**Table of band gap and maximum atomic spin moment for crystals that contain caesium**

20 crystals that contain caesium with their band gap and maximum atomic spin moment, calculated with HSE06 in VASP 6.6.1. Structures were relaxed beforehand with PBEsol. Mean atomic mass comes from the formula alone.

<table>
<tr><th>crystal</th><th>structure</th><th>band gap (eV)</th><th>max. spin moment of an atom (μB)</th><th>mean atomic mass (u)</th></tr>
<tr><td>CsMnCl3</td><td>R-3m</td><td>4.10</td><td>4.567</td><td>58.84</td></tr>
<tr><td>CsFeSb</td><td>P4/nmm</td><td>0.00</td><td>3.146</td><td>103.50</td></tr>
<tr><td>Cs2MnH3F3</td><td>Fmm2</td><td>3.11</td><td>3.020</td><td>42.31</td></tr>
<tr><td>CsRbKCrF6</td><td>F-43m</td><td>6.00</td><td>2.857</td><td>42.35</td></tr>
<tr><td>Cs2MnHF5</td><td>I4mm</td><td>4.83</td><td>3.047</td><td>46.31</td></tr>
<tr><td>Cs2MnH6</td><td>Fm-3m</td><td>4.30</td><td>3.261</td><td>36.31</td></tr>
<tr><td>Cs2TiPCl</td><td>P-6m2</td><td>0.00</td><td>1.304</td><td>76.02</td></tr>
<tr><td>CsRe2O6</td><td>Fd-3m</td><td>0.00</td><td>1.323</td><td>66.81</td></tr>
<tr><td>Cs2VPbCl6</td><td>Fm-3m</td><td>3.23</td><td>2.642</td><td>73.67</td></tr>
<tr><td>CsVSb</td><td>P4/nmm</td><td>0.00</td><td>1.983</td><td>101.87</td></tr>
<tr><td>CsKMnF4</td><td>I4mm</td><td>4.32</td><td>4.633</td><td>43.28</td></tr>
<tr><td>Cs2NaFeF6</td><td>Fm-3m</td><td>5.14</td><td>4.340</td><td>45.86</td></tr>
<tr><td>Cs2IrCl6</td><td>Fm-3m</td><td>0.00</td><td>0.617</td><td>74.53</td></tr>
<tr><td>CsMnF3</td><td>cubic perovskite</td><td>6.17</td><td>4.619</td><td>48.97</td></tr>
<tr><td>Cs2VPbBr6</td><td>Fm-3m</td><td>3.08</td><td>2.655</td><td>100.34</td></tr>
<tr><td>Cs2VPbI6</td><td>Fm-3m</td><td>2.86</td><td>2.657</td><td>128.54</td></tr>
<tr><td>Cs2KCrF6</td><td>Fm-3m</td><td>5.96</td><td>2.858</td><td>47.09</td></tr>
<tr><td>Cs2MnH5F</td><td>I4mm</td><td>4.00</td><td>3.182</td><td>38.31</td></tr>
<tr><td>Cs2MnF4</td><td>I4/mmm</td><td>5.25</td><td>4.626</td><td>56.68</td></tr>
<tr><td>Cs2KHoCl6</td><td>Fm-3m</td><td>5.83</td><td>3.934</td><td>68.25</td></tr>
</table>

On the whole, the larger the band gap, the larger the maximum atomic spin moment. For CsRbKCrF6 the band gap is larger than for CsMnCl3 (6.00 eV, 4.10 eV), but the maximum atomic spin moment is smaller (2.857 μB, 4.567 μB). Cs2VPbCl6 and CsFeSb are a further exception: Cs2VPbCl6 has the larger band gap (3.23 eV against 0.00 eV), yet its maximum atomic spin moment is smaller (2.642 μB against 3.146 μB). CsKMnF4 has the largest maximum atomic spin moment (4.633 μB), and Cs2IrCl6 has the smallest maximum atomic spin moment (0.617 μB).